**Volume per atom, bulk modulus, maximum zone-centre phonon frequency without LO shift and Young's modulus for a set of crystals that contain platinum**

Listed below are the volume per atom, bulk modulus, maximum zone-centre phonon frequency without LO shift and Young's modulus of 10 crystals that contain platinum. None of the values is taken from experiment: each was calculated with PET-OMAD-S, with UPET 0.3.1 used for the runs.

<table>
<tr><th>crystal</th><th>volume per atom (Å³)</th><th>bulk modulus (GPa)</th><th>max. phonon at Γ, no LO shift (cm⁻¹)</th><th>Young's modulus (GPa)</th></tr>
<tr><td>ZrPtSn2Se8 (C2/m)</td><td>24.882</td><td>30.39</td><td>231</td><td>48</td></tr>
<tr><td>Sr2Mg5Pt5 (Amm2)</td><td>19.913</td><td>77.15</td><td>382</td><td>88</td></tr>
<tr><td>Lu2Pt2BiSb (R3m)</td><td>23.170</td><td>100.03</td><td>149</td><td>126</td></tr>
<tr><td>Mg2PdPt (C2/m)</td><td>15.914</td><td>113.89</td><td>357</td><td>103</td></tr>
<tr><td>Ta2Al5Pt (P4/mmm)</td><td>15.758</td><td>144.77</td><td>336</td><td>182</td></tr>
<tr><td>Cu2AgPt (R-3m)</td><td>13.750</td><td>163.03</td><td>234</td><td>153</td></tr>
<tr><td>PdPt3Si3Ge (Pm)</td><td>15.102</td><td>173.13</td><td>386</td><td>164</td></tr>
<tr><td>ZrPtSi (Pnma)</td><td>16.047</td><td>178.05</td><td>372</td><td>238</td></tr>
<tr><td>PdPtGe (Pm)</td><td>14.910</td><td>182.68</td><td>249</td><td>100</td></tr>
<tr><td>PtWSi (Pnma)</td><td>14.311</td><td>248.67</td><td>421</td><td>210</td></tr>
</table>

At one end of the range lies ZrPtSn2Se8, whose volume per atom of 24.882 Å³ is the largest in the table. At the other end lies Cu2AgPt, with 13.750 Å³. A tendency can be seen in the table: where the volume per atom is larger, the bulk modulus is usually lower. If ZrPtSi is compared with Ta2Al5Pt, the tendency is seen to be reversed. The volume per atom of ZrPtSi (16.047 Å³) is larger than that of Ta2Al5Pt (15.758 Å³), whereas its bulk modulus (178.05 GPa) is higher than that of Ta2Al5Pt (144.77 GPa).